The heat capacity at 300 K and elastic constant C11 reported here for 10 crystals of two elements are calculated values. I obtained them with PBEsol, as implemented in Quantum ESPRESSO 7.5, and list them in the table.

```
crystal              isobaric heat capacity at 300 K (J/(K·mol of atoms))  C11 (GPa)
ZrPt3 (Cu3Au type)                                                  24.48      381.3
BaTe (rock salt)                                                    25.09       78.4
LaIr2 (cubic Laves)                                                 25.11      270.3
ScS (rock salt)                                                     23.13      274.1
SiSn2 (I4_1/amd)                                                    24.90      122.8
MgTe (rock salt)                                                    24.72      100.4
TlHg (CsCl type)                                                    27.07       38.3
SiGe (P-6m2)                                                        21.59      167.3
OsO2 (rutile)                                                       18.24      333.0
Be5Co (F-43m)                                                       17.25      329.6
```

In this set, the elastic constant C11 is highest for ZrPt3 and lowest for TlHg, at 381.3 GPa and 38.3 GPa respectively. As a rule, though not without exception, a crystal with a higher heat capacity at 300 K has a lower elastic constant C11 here.

The trend breaks down for LaIr2 relative to MgTe. Its heat capacity at 300 K is higher, at 25.11 J/(K·mol of atoms) against 24.72 J/(K·mol of atoms), but its elastic constant C11 is higher, at 270.3 GPa against 100.4 GPa. A similar heat capacity at 300 K does not imply a similar elastic constant C11 here. The heat capacity at 300 K of BaTe is 25.09 J/(K·mol of atoms) and that of LaIr2 is 25.11 J/(K·mol of atoms), but their elastic constants C11 are 78.4 GPa and 270.3 GPa.